This table gives calculated density of states near the Fermi level and net spin moment per atom for 7 films that contain boron. The calculations used r2SCAN and were run in VASP. Structural relaxation preceded the calculations and was carried out with PBE.

| crystal | crystal structure | film | DOS within 0.2 eV of the Fermi level (states/eV per atom) | net moment per atom (μB) |
|---|---|---|---|---|
| CeB6(111) | Pm-3m | 9.5 Å | 0.24 | 0.134 |
| FeB(001) | Cmcm | 10.3 Å | 0.55 | 0.953 |
| Mn3CoB4(001) | – | 8 Å, Co at the surface | 0.48 | 1.015 |
| Mn3CrB4(001) | – | 8 Å, Cr at the surface | 0.49 | 1.099 |
| Mn3FeB4(001) | – | 8 Å, Fe at the surface | 0.39 | 1.125 |
| MnB(001) | Pnma | 8.2 Å | 0.47 | 1.220 |
| Fe4B3(001) | C2/c | 3.7 Å | 0.38 | 1.278 |

The largest net spin moment per atom belongs to Fe4B3(001) (1.278 μB), the smallest to CeB6(111) (0.134 μB). The density of states near the Fermi level and the net spin moment per atom of these crystals show no evident connection. For the 4 crystals that contain manganese, the mean net spin moment per atom comes to 1.115 μB, whereas the other crystals average 0.788 μB.